The table below gives the Fermi velocity, maximum atomic spin moment and volume per atom of 6 crystals that contain vanadium, calculated with PBE+D3(BJ) in VASP.

| crystal | mean Fermi velocity (×10⁵ m/s) | max. spin moment of an atom (μB) | volume per atom (Å³) |
|---|---|---|---|
| VS2 (R3m) | 2.1 | 0.70 | 16.21 |
| VSe2 (R-3m) | 3.3 | 0.46 | 19.21 |
| VBrClO (Imm2) | 1.4 | 1.06 | 19.52 |
| VTeSe (R3m) | 2.3 | 0.78 | 21.50 |
| VSBrCl (Imm2) | 1.3 | 1.28 | 22.43 |
| VTeBrCl (Imm2) | 2.6 | 1.82 | 24.80 |

There is a general tendency for the maximum atomic spin moment to be larger where the volume per atom is larger. This does not hold for VSe2 and VS2. The volume per atom of VSe2 is larger, at 19.21 Å³ against 16.21 Å³, but its maximum atomic spin moment is smaller, at 0.46 μB against 0.70 μB. Of the crystals in the table, 3 contain chlorine. Their mean volume per atom is 22.25 Å³, while that of the others is 18.97 Å³.